Consider 8 crystals that contain oxygen. For each of them, electronic permittivity, band gap and birefringence were calculated with AK13, using VASP, and the results are collected in the table. All geometries come from an earlier relaxation with r2SCAN.

| crystal | structure | electronic relative permittivity | band gap (eV) | birefringence, extraordinary less ordinary index |
|---|---|---|---|---|
| Al2AgAuO4 | P-6m2 | 5.9 | 0.88 | -0.27 |
| HfCdO3 | R-3 | 4.0 | 4.35 | -0.09 |
| Ca2MgO3 | P-3m1 | 3.3 | 5.28 | 0.00 |
| Ca2ZnO3 | P-3m1 | 3.8 | 4.34 | -0.04 |
| HfO2 | P4_2/nmc | 4.6 | 5.39 | -0.10 |
| CdSiO3 | R-3 | 3.6 | 3.56 | 0.10 |
| ZrHfO4 | P-4m2 | 4.9 | 4.77 | -0.12 |
| LiAl2AgO4 | P-6m2 | 3.7 | 2.90 | -0.18 |

As a rule, though not without exceptions, a higher electronic permittivity goes with a lower birefringence in this table. Compare HfCdO3 with LiAl2AgO4. With 4.0 against 3.7, HfCdO3 has the higher electronic permittivity, and still its birefringence is higher: -0.09 against -0.18.